# Computed values of lattice parameter a and density for crystals of space group P3m1 that contain copper

Calculated values of the lattice parameter a and density are given below for 6 crystals of space group P3m1 that contain copper. They were obtained with AM05, using SIESTA.

| crystal | a (Å) | density (g/cm³) |
|---|---|---|
| CuSbSe2 | 4.0514 | 5.52 |
| Cu2NCl | 3.2491 | 5.16 |
| CuAgCl2 | 3.8906 | 4.48 |
| CdCuS2 | 3.8374 | 4.79 |
| Ti2VCu3 | 2.6146 | 7.06 |
| CdCu3O4 | 3.2219 | 6.20 |

Of all entries, the lattice parameter a of CuSbSe2 is the largest, with 4.0514 Å. The lattice parameter a of Ti2VCu3 is the smallest, with 2.6146 Å. As a rule, though not without exceptions, the crystals with the larger lattice parameters a are those with the lower densities. Comparison of CuSbSe2 with CdCuS2 shows a departure from this pattern. The lattice parameter a of CuSbSe2 is larger (4.0514 Å compared with 3.8374 Å), whereas its density is higher (5.52 g/cm³ compared with 4.79 g/cm³).